VASP was used to calculate layer spacing, minimum direct gap, electron affinity and ionisation energy at the rev-vdW-DF2 level for 16 sheets that contain bismuth, and the table reports the values obtained.

| crystal | form | layer spacing (Å) | minimum direct gap (eV) | electron affinity (eV) | ionisation energy (eV) |
|---|---|---|---|---|---|
| Bi2S3 | parallel, S over Bi | 9.504 | 0.9 | 5.50 | 6.35 |
| BiSbSe3 | turned 180°, Se over Sb | 9.719 | 0.5 | 5.22 | 5.61 |
| BiSb3Te2Se4 | 3 layers | 9.768 | 0.4 | 5.04 | 5.45 |
| BiSbTeSe2 | 2 layers | 9.752 | 0.6 | 5.02 | 5.56 |
| GaBi2SbTe6 | 2 layers | 10.299 | 0.5 | 4.93 | 5.17 |
| BiSb3Te3Se3 | 2 layers | 9.959 | 0.4 | 4.91 | 5.20 |
| Bi2Sb2Te5Se | 3 layers | 10.130 | 0.3 | 4.85 | 5.10 |
| Bi2Sb2Te5S | 2 layers | 10.185 | 0.5 | 4.74 | 5.15 |
| SrBiS2F | 2 layers | 13.982 | 0.7 | 4.72 | 5.40 |
| Bi2Te3 | 2 layers | 10.310 | 0.6 | 4.71 | 5.24 |
| ZnBi2Te4 | 2 layers | 13.516 | 0.5 | 4.65 | 4.98 |
| PbBi2Te4 | 2 layers | 14.102 | 0.6 | 4.63 | 5.21 |
| BiSb5Te9 | 2 layers | 10.208 | 0.4 | 4.62 | 5.01 |
| BiSb3Te6 | 2 layers | 10.240 | 0.5 | 4.60 | 5.01 |
| SnBiSbTe4 | 2 layers | 13.968 | 0.4 | 4.56 | 4.98 |
| GeBi2Te4 | parallel, Te over a deeper Te | 14.046 | 0.6 | 4.42 | 5.04 |

Electron affinity and layer spacing tend to move in opposite directions in this table. SrBiS2F and BiSb3Te6 deviate from this tendency. SrBiS2F has the larger electron affinity of the two (4.72 eV against 4.60 eV), yet its layer spacing is larger than that of BiSb3Te6 (13.982 Å against 10.240 Å). Mean electron affinity: 4.74 eV for the 13 crystals that contain tellurium, 5.15 eV for the remaining crystals. The largest value of electron affinity is found for Bi2S3, the smallest for GeBi2Te4. The two values are 5.50 eV and 4.42 eV. Bi2Sb2Te5S and SrBiS2F have nearly the same electron affinity (4.74 eV and 4.72 eV) but clearly different layer spacings (10.185 Å and 13.982 Å).